My calculations with PBEsol in VASP gave the mean nearest-neighbour distance, formation energy and density of the 8 crystals of three elements shown in the table.

| crystal | structure | mean nearest-neighbour distance (Å) | formation energy (eV/atom) | density (g/cm³) |
|---|---|---|---|---|
| CaMnZn | P4/nmm | 2.71 | 0.11 | 4.4 |
| LiCuSn | P6_3/mmc | 2.67 | −0.25 | 6.4 |
| CaTi4O8 | R-3m | 2.02 | −3.09 | 3.6 |
| Al4Sb3As | Cm | 2.57 | −0.17 | 4.1 |
| NiCuO2 | P-4m2 | 1.89 | −0.78 | 6.3 |
| ZrSi3O8 | R3m | 1.64 | −2.91 | 2.1 |
| TaVP2 | Pmm2 | 2.42 | −0.93 | 8.5 |
| Sr3LaBi2 | Immm | 3.41 | −0.74 | 6.2 |

There is a rough trend in the table. The crystals with a higher formation energy usually also have a larger mean nearest-neighbour distance. I noticed at least one case that does not fit. With −0.17 eV/atom, the formation energy of Al4Sb3As is higher than the −0.74 eV/atom of Sr3LaBi2, but the mean nearest-neighbour distance of Al4Sb3As is smaller, at 2.57 Å against 3.41 Å. Of all the crystals in the table, Sr3LaBi2 has the largest mean nearest-neighbour distance (3.41 Å) and ZrSi3O8 the smallest (1.64 Å).